## Table of Debye temperature and formation energy for crystals of space group Cm that contain phosphorus

The following table holds the Debye temperature and formation energy of 13 crystals of space group Cm that contain phosphorus. The values come from calculations in UPET 0.3.1 with PET-MAD-S 1.6+D3(BJ).

```
crystal      elastic Debye temperature (K)  formation energy (eV/atom)
Al2B3As3P2                             576                       -0.20
Al6Ga2P7N                              533                       -0.66
Al2GaB3P6                              665                       -0.28
In4SbAs2P                              229                       -0.30
Al3In3As2P4                            341                       -0.49
AlIn2As2P                              290                       -0.45
AlIn2AsP2                              313                       -0.44
AlGa2B3P6                              637                       -0.27
In6SbAsP4                              253                       -0.32
Al4In3As2P5                            362                       -0.53
GaIn4Sb4P                              217                       -0.21
Ga3In3Sb2P4                            290                       -0.30
AlGa2In3P6                             349                       -0.44
```

In this set, the formation energy does not follow the Debye temperature in any clear way. Splitting the table gives 3 crystals that contain boron, with a mean formation energy of -0.25 eV/atom. The other crystals average -0.41 eV/atom. The formation energy ranges from -0.66 eV/atom for Al6Ga2P7N to -0.20 eV/atom for Al2B3As3P2.